The table below gives the ionisation energy, band gap and electron affinity of 14 films with (11-20) faces. All values were obtained from HSE06 calculations carried out in VASP. The geometries were taken from earlier relaxations performed with PBEsol.

```
crystal	crystal structure	film	ionisation energy (eV)	band gap (eV)	electron affinity (eV)
Ge4SnTe4S(11-20)	R3m	6.3 Å	4.9	0.763	4.16
GaInSb2(11-20)	P3m1	6.7 Å	5.3	1.033	4.24
In2AsP(11-20)	R3m	6.3 Å	5.4	1.035	4.37
AlGaSbAs(11-20)	R3m	10.5 Å	5.2	1.126	4.11
ZnTe(11-20)	P6_422	7.8 Å	4.8	1.336	3.42
HgZnTe2(11-20)	R3m	8.9 Å	5.5	1.835	3.68
NaLi5P2(11-20)	P3m1	10.8 Å	3.8	1.837	2.00
SnPbSeS(11-20)	R3m	4.2 Å	5.1	1.907	3.17
KZnP(11-20)	–	8 Å, K at the surface	4.3	2.175	2.09
ZnCdTeSe(11-20)	R3m	8.6 Å	6.0	2.426	3.56
RbLaS2(11-20)	R-3m	8.5 Å	4.9	3.476	1.44
CuScO2(11-20)	–	10 Å, Sc at the surface	4.9	3.499	1.39
Mg2TeS(11-20)	–	9 Å, S at the surface	6.6	3.584	3.04
MgZnO2(11-20)	P3m1	9.8 Å	6.9	3.766	3.14
```

Crystals with a larger band gap generally have a smaller electron affinity. ZnCdTeSe(11-20) and NaLi5P2(11-20) depart from this pattern: with 2.426 eV against 1.837 eV, ZnCdTeSe(11-20) has the larger band gap, yet its electron affinity of 3.56 eV is larger than the 2.00 eV found for NaLi5P2(11-20). The same holds for MgZnO2(11-20) relative to RbLaS2(11-20). Although the band gap of MgZnO2(11-20) (3.766 eV) is larger than that of RbLaS2(11-20) (3.476 eV), the electron affinity of MgZnO2(11-20) (3.14 eV) is larger than that of RbLaS2(11-20) (1.44 eV). The largest band gap in the table is that of MgZnO2(11-20) (3.766 eV), and the smallest is that of Ge4SnTe4S(11-20) (0.763 eV). A similar band gap does not imply a similar electron affinity: HgZnTe2(11-20) and NaLi5P2(11-20), at 1.835 eV and 1.837 eV, have electron affinities of 3.68 eV and 2.00 eV respectively.